Shear modulus and entropy at 298 K of crystals of space group I-42d

The table below lists the shear modulus and entropy at 298 K of 9 crystals of space group I-42d, all of which I calculated with PBEsol in VASP.

| crystal | shear modulus (GPa) | entropy at 298 K (J/(K·mol of atoms)) |
|---|---|---|
| InCuTe2 | 21 | 43.3 |
| GeS2 | 14 | 29.7 |
| Ga2BiP | 34 | 36.0 |
| ZnSiAs2 | 44 | 30.4 |
| CuBSe2 | 52 | 27.0 |
| CuPN2 | 104 | 15.8 |
| GeO2 | 17 | 19.7 |
| MgGeN2 | 79 | 14.7 |
| InBN2 | 123 | 13.1 |

No crystal here exceeds the shear modulus of InBN2, which is 123 GPa, and none falls below that of GeS2, which is 14 GPa. I see a general tendency for the shear modulus to be lower in crystals whose entropy at 298 K is higher. The tendency does not hold for ZnSiAs2 and GeO2: with 30.4 J/(K·mol of atoms) the entropy at 298 K of ZnSiAs2 is higher than the 19.7 J/(K·mol of atoms) of GeO2, while the shear modulus of ZnSiAs2, 44 GPa, is higher than that of GeO2, 17 GPa. A mean shear modulus of 102 GPa for the 3 crystals that contain nitrogen stands against a mean of 30 GPa for all others.